Below are the band gap and formation energy of 16 crystals of space group I-42m. Each value was computed with PBEsol in the unnamed code.

| crystal | band gap (eV) | formation energy (eV/atom) |
|---|---|---|
| Si2GeSn5 | 0.000 | 0.0937 |
| Ta3GeO8 | 0.000 | -2.3607 |
| GeSn3O8 | 0.988 | -1.6158 |
| Ca2GaAgTe4 | 1.196 | -0.7252 |
| Si3Ge4Sn | 0.415 | 0.0379 |
| Ga4Sn3Pb | 0.000 | 0.0733 |
| Ba6AlGaO10 | 0.000 | -2.5116 |
| Mg2AlAgTe4 | 1.663 | -0.5549 |
| In2HgTe4 | 0.395 | -0.2589 |
| Th4As3PTe4 | 0.000 | -1.1865 |
| Mg2AlCuTe4 | 1.426 | -0.5341 |
| Ag3PS4 | 0.917 | -0.1911 |
| ZnAu2SnSe4 | 0.000 | -0.1919 |
| AlCd2AgO4 | 0.000 | -1.4320 |
| BaCaTi2O6 | 2.031 | -3.1968 |
| Mg2AlAuTe4 | 1.145 | -0.5168 |

No crystal in the table exceeds the formation energy of Si2GeSn5, which is 0.0937 eV/atom, and none falls below that of BaCaTi2O6, which is -3.1968 eV/atom. Here the formation energy and the band gap do not vary together in any recognizable way. The series Mg2AlCuTe4 -0.5341 eV/atom, Mg2AlAgTe4 -0.5549 eV/atom, Mg2AlAuTe4 -0.5168 eV/atom, in which only one element changes down a group of the periodic table, shows no steady trend in formation energy. Compare Ag3PS4 and ZnAu2SnSe4. Their formation energies, -0.1911 eV/atom and -0.1919 eV/atom, are close, while their band gaps, 0.917 eV and 0.000 eV, differ markedly. The 5 crystals that contain oxygen have a mean formation energy of -2.2234 eV/atom. For the others the mean is -0.3595 eV/atom.